We calculated the volume per atom, density and formation energy of 10 crystals of three elements with PBEsol, using SIESTA. The results are listed below.

| crystal | structure | volume per atom (Å³) | density (g/cm³) | formation energy (eV/atom) |
|---|---|---|---|---|
| Ta3NbBi4 | C2 | 22.69 | 13.5 | 0.54 |
| Cu2AgSn | P3m1 | 16.32 | 9.0 | 0.27 |
| TiCdSb2 | R3m | 25.90 | 6.5 | 0.16 |
| Si4GeC3 | P3m1 | 13.15 | 3.5 | 0.06 |
| Li2MgSn | Heusler | 18.27 | 3.6 | −0.39 |
| AlMo4Se8 | F-43m | 20.16 | 6.6 | −0.66 |
| Zn3Cd2O5 | R3m | 13.20 | 6.3 | −1.40 |
| Mg5ZnO6 | P4/mmm | 9.55 | 4.1 | −2.63 |
| HfSnO4 | R-3m | 10.98 | 9.1 | −2.68 |
| HfWO4 | Pc | 10.83 | 10.9 | −2.70 |

There is a tendency for the formation energy to be higher when the volume per atom is larger. AlMo4Se8 and Cu2AgSn run counter to this tendency. The volume per atom of AlMo4Se8 (20.16 Å³) exceeds that of Cu2AgSn (16.32 Å³), whereas the formation energy of AlMo4Se8 (−0.66 eV/atom) is lower than that of Cu2AgSn (0.27 eV/atom). The volume per atom ranges from 9.55 Å³ for Mg5ZnO6 to 25.90 Å³ for TiCdSb2. Si4GeC3 and Zn3Cd2O5 share almost the same volume per atom (13.15 Å³ and 13.20 Å³). The formation energy still differs clearly, 0.06 eV/atom for Si4GeC3 against −1.40 eV/atom for Zn3Cd2O5. The mean volume per atom is 11.14 Å³ among the 4 crystals that contain oxygen and 19.41 Å³ among the rest.